Table of volume per atom, formation energy, density of states near the Fermi level and basal-plane product of resistivity and mean free path for crystals that contain titanium

Entries: 10 crystals that contain titanium. For each, volume per atom, formation energy, density of states near the Fermi level and basal-plane product of resistivity and mean free path as calculated with r2SCAN (unnamed code).

```
crystal	volume per atom (Å³)	formation energy (eV/atom)	DOS within 0.2 eV of the Fermi level (states/eV per atom)	basal-plane product of resistivity and mean free path (×10⁻¹⁶ Ω m²)
Zr2TiIn (P4/mmm)	21.384	-0.197	0.92	10.66
Ti3W (P4/mmm)	16.705	0.080	1.67	4.76
TiTa2Ru3 (P4/mmm)	15.257	-0.518	0.86	9.13
Ti2V2SiGe (P4mm)	14.659	-0.680	0.54	11.86
MgTiPt2 (P4/mmm)	15.461	-0.976	0.37	16.11
TiNbC (R3m)	13.672	-0.660	0.70	11.73
Ti2NbC3 (P-3m1)	10.524	-0.952	0.26	13.23
Ti2NiMo (P4/mmm)	14.570	-0.266	0.89	7.76
TiAlRu (I4mm)	14.685	-0.677	0.36	30.91
TiGa2Ag (P3m1)	16.967	0.016	0.84	11.32
```

Where the density of states near the Fermi level is higher, the basal-plane product of resistivity and mean free path is mostly smaller. Zr2TiIn vs TiTa2Ru3: the density of states near the Fermi level of Zr2TiIn is higher (0.92 states/eV per atom vs 0.86 states/eV per atom), its basal-plane product of resistivity and mean free path larger (10.66 ×10⁻¹⁶ Ω m² vs 9.13 ×10⁻¹⁶ Ω m²). Contrary to the trend. Of all entries, TiAlRu has the largest basal-plane product of resistivity and mean free path and Ti3W the smallest (30.91 ×10⁻¹⁶ Ω m² and 4.76 ×10⁻¹⁶ Ω m²).